Using r2SCAN in the unnamed code, we calculate the ionisation energy, electron affinity and band gap for each of 9 single layers. The table shows the values. These calculations start from structures that we relax beforehand with rVV10.

| crystal | ionisation energy (eV) | electron affinity (eV) | band gap (eV) |
|---|---|---|---|
| CrCoS2Br2 | 6.4 | 6.103 | 0.2 |
| Al2Ge2Se5 | 5.5 | 5.235 | 0.3 |
| FePTe3 | 5.1 | 4.818 | 0.3 |
| AlB3P4 | 5.5 | 4.867 | 0.6 |
| SnSb2Te4 | 5.0 | 4.213 | 0.8 |
| BAs | 5.2 | 4.148 | 1.0 |
| PdS2 | 5.8 | 4.505 | 1.3 |
| Sc2TeSe2 | 6.0 | 4.623 | 1.4 |
| BN | 6.1 | 0.817 | 5.3 |

In most cases, a larger electron affinity goes with a smaller band gap. Sc2TeSe2 and SnSb2Te4 go against this tendency: Sc2TeSe2 has the larger electron affinity (4.623 eV against 4.213 eV), yet its band gap is larger, 1.4 eV against 0.8 eV. The 3 crystals that contain boron have a mean electron affinity of 3.277 eV, the others one of 4.916 eV.